Results for crystals that contain silicon, shear modulus, formation energy, volume per atom and elastic constant C13

Below are shear modulus, formation energy, volume per atom and elastic constant C13 for 6 crystals that contain silicon. Every value comes from PBE+D3(BJ) calculations done in CP2K 2026.2.

```
crystal,shear modulus (GPa),formation energy (eV/atom),volume per atom (Å³),C13 (GPa)
ZnSiN2 (R3m),93.3,-0.589,10.58,90
BaAlSi (P-6m2),41.2,-0.393,27.04,22
Ba3Si2 (P4_32_12),17.4,-0.359,32.84,25
BaSi2 (P6/mmm),22.2,-0.329,24.23,33
Ba3Si (P6_3/mcm),3.9,-0.046,55.01,5
SiGe9 (I-4m2),49.8,0.016,22.99,39
```

Looking down the shear modulus column, the values run from 3.9 GPa for Ba3Si to 93.3 GPa for ZnSiN2. Crystals with a higher shear modulus tend to have a smaller volume per atom, though not in every case. Compared with BaSi2, BaAlSi has a higher shear modulus, 41.2 GPa against 22.2 GPa, and nevertheless a larger volume per atom, 27.04 Å³ against 24.23 Å³.